**Crystals of space group P4/mmm: density of states near the Fermi level, mean nearest-neighbour distance, density and formation energy**

Using the unnamed code with HSE06, we calculated the density of states near the Fermi level, mean nearest-neighbour distance, density and formation energy of 13 crystals of space group P4/mmm. The table summarises these values.

\begin{tabular}{lrrrr}
\hline
crystal & DOS within 0.2 eV of the Fermi level (states/eV per atom) & mean nearest-neighbour distance (Å) & density (g/cm³) & formation energy (eV/atom) \\
\hline
TiAl5Co & 0.26 & 2.5071 & 3.831 & -0.40 \\
Sr2Ti2O5 & 0.15 & 2.1186 & 5.008 & -2.99 \\
BaNaZr2O6 & 0.44 & 2.2524 & 5.036 & -2.84 \\
Al3NiCu2 & 0.16 & 2.5250 & 5.828 & -0.39 \\
NbAl5Co4 & 0.27 & 2.4752 & 6.338 & -0.44 \\
Al3NiAg2 & 0.20 & 2.6448 & 6.637 & -0.25 \\
La2CdCu & 0.88 & 3.2431 & 6.814 & -0.25 \\
Al3Co2Ru & 0.20 & 2.4815 & 6.985 & -0.58 \\
TiAlAg2 & 0.39 & 2.7956 & 7.176 & -0.04 \\
Ti2AlW & 0.40 & 2.7307 & 7.930 & -0.30 \\
Nb5Mo3 & 0.66 & 2.7554 & 9.327 & -0.12 \\
InPd2Sn & 0.31 & 2.8293 & 9.955 & -0.42 \\
V3W & 1.05 & 2.6128 & 10.179 & -0.04 \\
\hline
\end{tabular}

Crystals with a larger mean nearest-neighbour distance mostly have a higher formation energy as well, although this is a tendency rather than a strict rule. Compare InPd2Sn with V3W. Although the mean nearest-neighbour distance of InPd2Sn (2.8293 Å) is larger than that of V3W (2.6128 Å), the formation energy of InPd2Sn (-0.42 eV/atom) is lower than that of V3W (-0.04 eV/atom). The largest mean nearest-neighbour distance in the table belongs to La2CdCu (3.2431 Å). The smallest mean nearest-neighbour distance belongs to Sr2Ti2O5 (2.1186 Å).